**Mean nearest-neighbour distance and formation energy of crystals that contain molybdenum**

Each row is one of 11 crystals that contain molybdenum, with its calculated mean nearest-neighbour distance and formation energy. The method was PBE+D3(BJ), and the program was VASP 6.6.1.

```
crystal     structure  mean nearest-neighbour distance (Å)  formation energy (eV/atom)
W3MoS8             Cm                                 2.40                     -0.9637
W2Mo2SeS7          Cm                                 2.41                     -0.9316
TaNbMo2S8       P-6m2                                 2.43                     -1.0705
VMoSe2S2        P-6m2                                 2.44                     -0.8369
HfW2MoS8        P-6m2                                 2.44                     -1.0359
TaMoSeS3        P-3m1                                 2.45                     -0.9619
TaMoSe2S2          Pm                                 2.47                     -0.8946
NbMoSe2S2         R3m                                 2.48                     -0.9113
Mo2Sn2SeS7       P3m1                                 2.51                     -0.4771
MoPI           P6_3mc                                 2.55                     -0.1434
ReMoTe4         P-6m2                                 2.71                     -0.0274
```

Where the mean nearest-neighbour distance is larger, the formation energy is mostly higher too. HfW2MoS8 breaks the tendency. With 2.44 Å, its mean nearest-neighbour distance is larger than the 2.41 Å of W2Mo2SeS7. Its formation energy of -1.0359 eV/atom is lower than the -0.9316 eV/atom of W2Mo2SeS7. The highest formation energy belongs to ReMoTe4 (-0.0274 eV/atom), and the lowest formation energy to TaNbMo2S8 (-1.0705 eV/atom).

Not every crystal here is known to be makeable. Calculations of this kind cannot tell, and some exist only on paper.